### Crystals of space group P-6m2: mean nearest-neighbour distance, lattice thermal conductivity at 300 K and elastic constant C12

This table gathers calculated mean nearest-neighbour distance, lattice thermal conductivity at 300 K and elastic constant C12 for 6 crystals of space group P-6m2. The calculations were done in UPET with PET-OMat-S+D3(BJ).

```
crystal	mean nearest-neighbour distance (Å)	lattice thermal conductivity at 300 K (W/(m K))	C12 (GPa)
CsZnSb	3.0833	2	19.03
CsZnAs	2.9085	3	28.23
CsZnP	2.8175	4	31.12
InSe	2.6636	7	23.52
LaLuO3	2.2872	9	97.53
LaScO3	2.2211	9	100.27
```

The elastic constant C12 spans from 19.03 GPa for CsZnSb to 100.27 GPa for LaScO3. The mean nearest-neighbour distance and the elastic constant C12 mostly move in opposite directions here. Not every pair fits. CsZnAs has a mean nearest-neighbour distance of 2.9085 Å and InSe one of 2.6636 Å, so the mean nearest-neighbour distance of CsZnAs is larger, but the elastic constant C12 of CsZnAs is higher: 28.23 GPa, compared with 23.52 GPa for InSe.